## Computed elastic constant C12, elastic constant C33 and Poisson's ratio for crystals of space group I-4m2

Calculations with r2SCAN, performed in VASP, provide the elastic constant C12, elastic constant C33 and Poisson's ratio of the 10 crystals of space group I-4m2 shown below.

```json
[
  {"crystal": "Ti2SiGeO8", "C12 (GPa)": 129.1, "C33 (GPa)": 404.9, "Poisson's ratio": 0.33},
  {"crystal": "Hf2SiGeO8", "C12 (GPa)": 84.1, "C33 (GPa)": 485.4, "Poisson's ratio": 0.30},
  {"crystal": "Zr2SiGeO8", "C12 (GPa)": 76.8, "C33 (GPa)": 456.7, "Poisson's ratio": 0.31},
  {"crystal": "Al2GaP3", "C12 (GPa)": 32.7, "C33 (GPa)": 138.6, "Poisson's ratio": 0.26},
  {"crystal": "Al3As2P", "C12 (GPa)": 30.5, "C33 (GPa)": 123.7, "Poisson's ratio": 0.26},
  {"crystal": "In2AgAsSe2", "C12 (GPa)": 30.1, "C33 (GPa)": 67.8, "Poisson's ratio": 0.35},
  {"crystal": "Mg3Be2Se4S", "C12 (GPa)": 26.0, "C33 (GPa)": 100.7, "Poisson's ratio": 0.32},
  {"crystal": "In3SbAs2", "C12 (GPa)": 24.2, "C33 (GPa)": 73.9, "Poisson's ratio": 0.29},
  {"crystal": "Ga3SbAs2", "C12 (GPa)": 23.2, "C33 (GPa)": 104.3, "Poisson's ratio": 0.24},
  {"crystal": "Mg3Hg2Te5", "C12 (GPa)": 22.1, "C33 (GPa)": 47.6, "Poisson's ratio": 0.34}
]
```

Across the table, the elastic constant C12 is usually higher where the elastic constant C33 is higher. Against this tendency, the elastic constant C12 of Ga3SbAs2 is lower than that of In2AgAsSe2, 23.2 GPa as opposed to 30.1 GPa, even though Ga3SbAs2 has the higher elastic constant C33 of the two (104.3 GPa as opposed to 67.8 GPa). Separating the 3 crystals that contain germanium from the rest gives mean elastic constant C12 values of 96.7 GPa and 27.0 GPa respectively.